For 10 crystals of space group I4/mmm that contain thallium, the volume per atom and density were calculated with VASP at the PBE level and are given in the table. The mean atomic mass is not a result of the calculations. It follows directly from the chemical formula.

| crystal | volume per atom (Å³) | density (g/cm³) | mean atomic mass (u) |
|---|---|---|---|
| Tl2CuO4 | 13.1 | 9.7 | 76.6 |
| TlB2 | 14.1 | 8.9 | 75.3 |
| Be2Tl | 16.1 | 7.6 | 74.1 |
| TlH2 | 17.3 | 6.6 | 68.8 |
| Tl2Ru | 22.1 | 12.8 | 169.9 |
| TiTl2 | 23.7 | 10.7 | 152.2 |
| Tl2As | 28.8 | 9.3 | 161.2 |
| TlPb2 | 31.7 | 10.8 | 206.3 |
| ZnTl4 | 33.0 | 8.9 | 176.6 |
| TlI2 | 46.9 | 5.4 | 152.7 |

TlI2 has the largest volume per atom (46.9 Å³) and Tl2CuO4 the smallest (13.1 Å³). Crystals with a larger volume per atom mostly also have a higher mean atomic mass. One exception is TlH2. Its volume per atom is larger than that of Tl2CuO4 (17.3 Å³ against 13.1 Å³), but its mean atomic mass, 68.8 u, is lower than that of Tl2CuO4, 76.6 u. TlI2 and Tl2Ru also deviate from the trend: TlI2 has the larger volume per atom (46.9 Å³ against 22.1 Å³), but its mean atomic mass is lower (152.7 u against 169.9 u).

It is known that PBE slightly overestimates volumes compared with measurements. The densities are therefore slightly too low.